# Change in volume per atom and distance to the site's neighbours calculated for point defects in crystals that contain gallium

The following table summarizes the change in volume per atom and distance to the site's neighbours of 9 point defects in crystals that contain gallium, as calculated with the unnamed plane-wave code at the PBE+D3(BJ) level.

```json
[
  {"crystal": "Al2Ga2Se3S", "crystal structure": "P3m1", "defect": "P-doped, cell of 48 atoms", "change in volume (%)": -1.129, "mean distance to neighbours (Å)": 2.3083},
  {"crystal": "Ga3InSeS3", "crystal structure": "P3m1", "defect": "P-doped, cell of 32 atoms", "change in volume (%)": -1.607, "mean distance to neighbours (Å)": 2.3120},
  {"crystal": "GaS", "crystal structure": "R-3m", "defect": "As-doped, +2.4% biaxial strain in the (0001) plane, cell of 64 atoms", "change in volume (%)": -0.690, "mean distance to neighbours (Å)": 2.4272},
  {"crystal": "Ga2GeSe", "crystal structure": "R3m", "defect": "Zn-doped, cell of 64 atoms", "change in volume (%)": -0.152, "mean distance to neighbours (Å)": 2.4314},
  {"crystal": "Ga8Te2Se3S3", "crystal structure": "P3m1", "defect": "Si-doped, cell of 48 atoms", "change in volume (%)": -0.324, "mean distance to neighbours (Å)": 2.5472},
  {"crystal": "GaIn3S4", "crystal structure": "P3m1", "defect": "Sn-doped, cell of 32 atoms", "change in volume (%)": -0.014, "mean distance to neighbours (Å)": 2.6294},
  {"crystal": "GaIn3Se4", "crystal structure": "P3m1", "defect": "Sn-doped, cell of 32 atoms", "change in volume (%)": 1.735, "mean distance to neighbours (Å)": 2.7651},
  {"crystal": "GaSe", "crystal structure": "P6_3/mmc", "defect": "25% Bi", "change in volume (%)": 4.106, "mean distance to neighbours (Å)": 2.8122},
  {"crystal": "GaIn3Se3S", "crystal structure": "P3m1", "defect": "I-doped, cell of 32 atoms", "change in volume (%)": 1.706, "mean distance to neighbours (Å)": 2.9867}
]
```

Of all entries, I-doped GaIn3Se3S shows the largest distance to the site's neighbours (2.9867 Å) and P-doped Al2Ga2Se3S the smallest (2.3083 Å). Crystals with a larger change in volume per atom tend to have a larger distance to the site's neighbours as well. This tendency does not hold for P-doped Al2Ga2Se3S and P-doped Ga3InSeS3. Although P-doped Al2Ga2Se3S has the larger change in volume per atom of the two (−1.129 % against −1.607 %), its distance to the site's neighbours, 2.3083 Å, is smaller than that of P-doped Ga3InSeS3, 2.3120 Å.